**Crystals of space group I-42m that contain oxygen compared by lattice parameter a and band gap**

None of the values in this table are measured. The lattice parameter a and band gap of these 11 crystals of space group I-42m that contain oxygen come from PBEsol calculations carried out in ABINIT 10.8.3. Do not confuse the mean atomic mass with the calculated values. It is taken from the formula.

| crystal | a (Å) | mean atomic mass (u) | band gap (eV) |
|---|---|---|---|
| BaSrHf2O6 | 5.788 | 67.79 | 3.888 |
| Ba6SiGeO10 | 7.254 | 60.26 | 3.212 |
| Cs3TaO8 | 7.365 | 58.97 | 3.243 |
| BaSrZr2O6 | 5.811 | 50.34 | 3.543 |
| Rb3TaO8 | 7.054 | 47.11 | 3.204 |
| KTi2BiO6 | 5.434 | 43.98 | 2.163 |
| KLaTi2O6 | 5.459 | 36.97 | 2.002 |
| K3TaO8 | 6.782 | 35.52 | 3.203 |
| SrCaTi2O6 | 5.402 | 31.94 | 2.262 |
| SrMgTi2O6 | 5.316 | 30.37 | 2.305 |
| KScTi2O6 | 5.277 | 27.58 | 2.093 |

Of all the crystals listed, Cs3TaO8 has the largest lattice parameter a (7.365 Å) and KScTi2O6 the smallest (5.277 Å). On the whole, lattice parameter a and mean atomic mass move in the same direction here. Crystals with a larger lattice parameter a mostly show a higher mean atomic mass. The tendency does not hold everywhere. Take Rb3TaO8 and BaSrHf2O6: Rb3TaO8 has the larger lattice parameter a, 7.054 Å against 5.788 Å, but its mean atomic mass of 47.11 u is lower than the 67.79 u of BaSrHf2O6. The same thing happens for K3TaO8 and KTi2BiO6. Although K3TaO8 has the larger lattice parameter a of the two (6.782 Å compared with 5.434 Å), its mean atomic mass (35.52 u) is lower than that of KTi2BiO6 (43.98 u). Take BaSrHf2O6 and BaSrZr2O6. Their lattice parameters a are close, 5.788 Å and 5.811 Å, while their mean atomic masses are clearly apart, 67.79 u and 50.34 u.